For 17 films that contain aluminium, we compute the minimum direct gap and ionisation energy with HSE06@PBE, using GPAW, and collect the results in the table below. We first relax all structures with PBEsol and then carry out the calculations on them.

| crystal | crystal structure | film | minimum direct gap (eV) | ionisation energy (eV) |
|---|---|---|---|---|
| Al2Ga2P3Cl3(100) | C2 | 20.5 Å | 2.057 | 6.03 |
| LiAlS2(11-20) | P3m1 | 7.5 Å | 3.850 | 6.89 |
| Al3AsP2(010) | Imm2 | 17.6 Å | 2.280 | 5.94 |
| AlGaO3(10-11) | R-3 | 8.1 Å | 4.631 | 8.62 |
| Al2GaP3(100) | I-4m2 | 3.9 Å | 3.105 | 6.38 |
| AlIn2Sb3(11-20) | P3m1 | 4.5 Å | 1.868 | 5.19 |
| Al5As3P2(100) | Imm2 | 5.9 Å | 1.139 | 5.85 |
| AlGa2P3(100) | I-4m2 | 7.7 Å | 2.576 | 5.96 |
| InAlN2(11-20) | R3m | 8.3 Å | 1.978 | 5.96 |
| GaAl3N4(010) | Cm | 7.8 Å | 3.739 | 6.59 |
| AlGa2Sb3(010) | Imm2 | 19.5 Å | 1.508 | 4.86 |
| Al2O3(11-20) | R-3 | 4.8 Å | 5.305 | 8.34 |
| AlAs(110) | zinc blende | 6.0 Å | 1.221 | 5.75 |
| AlIn2As3(11-20) | P3m1 | 4.2 Å | 2.416 | 5.63 |
| AlGa3In2As6(10-10) | P31m | 18.4 Å | 1.331 | 5.21 |
| Al3In2P5(100) | Imm2 | 8.0 Å | 2.120 | 6.04 |
| Al2Ga3AsP4(010) | Cm | 3.9 Å | 2.846 | 6.11 |

Crystals with a higher ionisation energy tend to have a larger minimum direct gap as well. The trend breaks for Al5As3P2(100) and AlIn2Sb3(11-20). Although the ionisation energy of Al5As3P2(100) is higher (5.85 eV, compared with 5.19 eV for AlIn2Sb3(11-20)), the minimum direct gap of Al5As3P2(100) is smaller (1.139 eV, compared with 1.868 eV). Taking the 6 crystals that contain arsenic as one group, we obtain a mean minimum direct gap of 1.872 eV. The other crystals give 2.976 eV. At 5.305 eV, the minimum direct gap of Al2O3(11-20) is the largest minimum direct gap in the table. The smallest minimum direct gap belongs to Al5As3P2(100), with 1.139 eV.